### Table of work function and surface energy for films that contain cobalt

Scope: 9 films that contain cobalt. Quantities: work function and surface energy. Method: PBEsol, run in GPAW.

```
crystal        crystal structure    film  work function (eV)  surface energy (J/m²)
Ta2Co(101)                I4/mcm   5.7 Å               4.324                  3.124
CoReSi2(001)                P2_1   4.7 Å               4.562                  2.804
HfCo2Si2(100)             I4/mmm   3.7 Å               4.746                  2.612
Al2CoRu(110)             Heusler   8.2 Å               4.848                  2.543
NbAlCoRu(110)               P4mm   4.3 Å               4.648                  2.091
CoCu3(110)                P4/mmm   3.5 Å               4.784                  1.963
Co2Cu3(001)                 Immm  12.2 Å               4.775                  1.949
CoSi(110)              CsCl type   5.8 Å               5.024                  1.155
MgCoF4(010)                 Cmmm   9.9 Å               5.172                  0.620
```

Sorting by work function shows a tendency: a larger work function is usually paired with a lower surface energy. The tendency does not hold for Al2CoRu(110) and Co2Cu3(001). Although Al2CoRu(110) has the larger work function, 4.848 eV against 4.775 eV, its surface energy of 2.543 J/m² is higher than the 1.949 J/m² of Co2Cu3(001). Of all entries, MgCoF4(010) has the largest work function (5.172 eV). The smallest belongs to Ta2Co(101) (4.324 eV).